## Surface energy and maximum atomic spin moment of films that contain cobalt

VASP 6.6.1 calculations with PBE supplied the surface energy and maximum atomic spin moment of the 9 films that contain cobalt tabulated below.

| crystal | crystal structure | film | surface energy (J/m²) | max. spin moment of an atom (μB) |
|---|---|---|---|---|
| ScTaFeCo(110) | P4mm | 8.7 Å | 1.9 | 0.4 |
| Mn2CoSi(110) | F-43m | 4.0 Å | 2.3 | 3.7 |
| CoNi3Pt2(100) | C2/m | 6.4 Å | 1.4 | 2.0 |
| Fe3CoNi2(110) | Pmmm | 6.2 Å | 2.1 | 2.8 |
| MnFeCo2(010) | Immm | 6.1 Å | 2.2 | 3.4 |
| Fe2Co5(100) | C2/m | 3.9 Å | 2.6 | 2.8 |
| Al2CoNi(001) | Cmcm | 6.1 Å | 1.7 | 0.0 |
| Co6Pd(100) | C2/m | 8.4 Å | 2.1 | 1.9 |
| FeCoNi2(110) | Pmm2 | 8.1 Å | 2.0 | 2.9 |

The surface energy ranges from 1.4 J/m² for CoNi3Pt2(100) to 2.6 J/m² for Fe2Co5(100). A larger maximum atomic spin moment goes, on the whole, with a higher surface energy. CoNi3Pt2(100) runs against this tendency: its maximum atomic spin moment of 2.0 μB is larger than that of ScTaFeCo(110) (0.4 μB), yet its surface energy, 1.4 J/m², is lower than the 1.9 J/m² of ScTaFeCo(110). Averaged over the 4 crystals that contain nickel, the surface energy is 1.8 J/m², against 2.2 J/m² for the rest.